## Calculated density and volume per atom for crystals that contain sulfur

For 10 crystals that contain sulfur, the table reports the density and volume per atom. These are calculated values: VASP was used with SCAN throughout. The mean atomic mass needs no calculation. It is given by the formula of each crystal.

```
crystal                   density (g/cm³)  volume per atom (Å³)  mean atomic mass (u)
VPbS3 (cubic perovskite)             5.90                  20.0                  70.9
ZnS (rock salt)                      5.01                  16.2                  48.7
Sn2SO5 (C2/m)                        5.03                  14.4                  43.7
AuS (wurtzite)                       8.97                  21.2                 114.5
GeSnTeS (P4/mmm)                     5.60                  26.0                  87.8
Ca2Mg4Se3S3 (P2/c)                   3.42                  20.6                  42.5
BaTiS3 (Amm2)                        4.11                  22.8                  56.3
Be2SeS (P-4m2)                       3.41                  15.7                  32.3
Sn2Pb3S5 (C2/m)                      6.62                  25.6                 101.9
BeS (zinc blende)                    2.38                  14.3                  20.5
```

There is a tendency, with some exceptions, for the volume per atom to be larger in crystals where the mean atomic mass is higher. ZnS and Ca2Mg4Se3S3 go against this tendency. The mean atomic mass of ZnS (48.7 u) is higher than that of Ca2Mg4Se3S3 (42.5 u), yet its volume per atom (16.2 Å³) is smaller than the volume per atom of Ca2Mg4Se3S3 (20.6 Å³). The volume per atom ranges from 14.3 Å³ for BeS to 26.0 Å³ for GeSnTeS.